Calculated maximum atomic spin moment and band gap for crystals of four elements

We calculate the maximum atomic spin moment and band gap of 19 crystals of four elements with PBE+U, running SIESTA, and collect the results in this table. The crystal structures come from an earlier relaxation with PBEsol.

| crystal | max. spin moment of an atom (μB) | band gap (eV) |
|---|---|---|
| La2FeCoO6 (P-1) | 4.080 | 0.0 |
| Mn2BiSbO6 (R3) | 4.000 | 0.0 |
| RbLiMn3O6 (C2) | 3.808 | 0.3 |
| TiMn2MoO7 (Cm) | 4.508 | 0.9 |
| Mn2MoGeO7 (Cm) | 4.588 | 1.2 |
| ZrCuMoO6 (P4_2nm) | 0.676 | 1.2 |
| Fe2SnPbO6 (R3) | 4.119 | 1.2 |
| InNi2SbO6 (R3) | 1.686 | 1.2 |
| Ba2TaFeO6 (Fm-3m) | 4.136 | 1.4 |
| Ca2TiMnO6 (Fm-3m) | 2.725 | 1.5 |
| KHf2FeO6 (Amm2) | 4.163 | 1.5 |
| GaFeAs2O6 (R3) | 4.163 | 1.7 |
| AlFeBi2O6 (R3) | 4.119 | 1.8 |
| MgCr2NiO8 (C2/m) | 1.671 | 1.9 |
| SrTiFe2O6 (R3) | 4.090 | 1.9 |
| GaFeBi2O6 (R3) | 4.139 | 2.0 |
| CaTiFe2O6 (R3) | 4.103 | 2.0 |
| Ba2NiMoO6 (Fm-3m) | 1.738 | 2.1 |
| Ba2NiWO6 (Fm-3m) | 1.727 | 2.8 |

At 4.588 μB, the maximum atomic spin moment of Mn2MoGeO7 is the largest in the table. ZrCuMoO6 sits at the other end with 0.676 μB. Across these crystals, the maximum atomic spin moment and the band gap do not relate in any obvious pattern.